The rows hold 12 crystals of four elements. Their density and elastic constant C12 are calculated values, obtained with PET-OMat-S in UPET 0.3.1. The mean atomic masses need no calculation. The formulas fix them.

```
crystal	density (g/cm³)	mean atomic mass (u)	C12 (GPa)
KLiMnS2 (I-4m2)	2.5	33.02	11.24
Y2MoGeS8 (I-4m2)	3.3	50.24	15.83
Sc6SiSnB (P-6)	3.9	47.48	46.08
Nb2GaAsS4 (P-3m1)	4.8	57.34	54.47
NbVSiN (R3m)	6.0	46.48	136.74
HfTi2VO8 (P422)	6.2	37.76	600.77
AlWCN (P3m1)	8.2	59.21	179.08
Co3NiCu3Ag (P-6m2)	9.2	66.75	121.59
Ti2TaAlRu4 (P4/mmm)	10.0	88.49	152.43
GaTlFe2Co4 (R-3m)	10.1	77.69	111.11
LiMnBe3Au3 (R3)	10.5	84.98	178.28
TaCoPtRu (P4mm)	15.2	134.01	236.68
```

No crystal in the table exceeds HfTi2VO8 in elastic constant C12, at 600.77 GPa. None falls below KLiMnS2, at 11.24 GPa. Density and elastic constant C12 go together, as a rule. A higher density mostly comes with a higher elastic constant C12.

Exceptions exist. Take GaTlFe2Co4: its density, 10.1 g/cm³, is higher than that of HfTi2VO8, 6.2 g/cm³. Yet its elastic constant C12, 111.11 GPa, is lower than that of HfTi2VO8, 600.77 GPa. Compare also Ti2TaAlRu4 and AlWCN. Ti2TaAlRu4 has the higher density: 10.0 g/cm³, while AlWCN has 8.2 g/cm³. Its elastic constant C12 is nevertheless lower: 152.43 GPa, while AlWCN has 179.08 GPa. The mean elastic constant C12 is 27.18 GPa for the 3 crystals that contain sulfur, and 195.86 GPa for the rest.